The table gives band gap and formation energy for 13 crystals that contain selenium, calculated with HSE06 in the unnamed plane-wave code.

```
crystal       structure  band gap (eV)  formation energy (eV/atom)
Y4Cu4Se3SO4        I4mm            2.5                       -2.19
Mg2CdSe3             Cc            2.8                       -1.20
Zn4SeS3            Pmm2            2.9                       -0.94
Al2Ag2Se3S           C2            2.5                       -0.80
MgCd4Te4Se          R3m            1.4                       -0.71
MgCu2SiSe4        I-42m            2.0                       -0.69
In2Cu2SeS3           C2            1.2                       -0.63
MgAg2GeSe2S2       Fmm2            1.4                       -0.59
InCuSeS              P1            0.4                       -0.58
CdPbSe2          P4/mmm            0.0                       -0.55
ZnCu2GeTeSe3         P1            1.1                       -0.44
In2SeS           P4/nmm            0.0                       -0.44
CuBSe2            I-42d            2.4                       -0.24
```

At the top of the range in formation energy stands CuBSe2, with -0.24 eV/atom. At the bottom stands Y4Cu4Se3SO4, with -2.19 eV/atom. As a rule, though with exceptions, a crystal with a larger band gap here has a lower formation energy. Not every pair follows the tendency. CuBSe2 has a larger band gap than In2Cu2SeS3 (2.4 eV and 1.2 eV), but its formation energy is higher (-0.24 eV/atom and -0.63 eV/atom).